Calculated minimum direct gaps: crystals of space group I-4m2

Below are minimum direct gaps for 6 crystals of space group I-4m2. The values were computed with M06, using VASP 6.6.1. Before these calculations, all structures had been relaxed with r2SCAN. The column of mean atomic mass follows directly from each formula. Calculations of this kind do not determine which crystals can be made. Some of those listed exist only on paper.

| crystal | minimum direct gap (eV) | mean atomic mass (u) |
|---|---|---|
| Al3Ga2P5 | 3.1 | 37.5 |
| Al2GaAs2P | 2.8 | 50.8 |
| Al3Ga2As5 | 2.5 | 59.5 |
| Al2GaSbAs2 | 2.1 | 65.9 |
| Al3Ga2Sb5 | 1.6 | 82.9 |
| Al2GaBiAs2 | 1.4 | 80.4 |

Crystals with a larger minimum direct gap mostly have a lower mean atomic mass. One exception: Al3Ga2Sb5, with minimum direct gap 1.6 eV, has a mean atomic mass of 82.9 u, while Al2GaBiAs2, with minimum direct gap 1.4 eV, has 80.4 u. So Al3Ga2Sb5 has the larger minimum direct gap but its mean atomic mass is higher.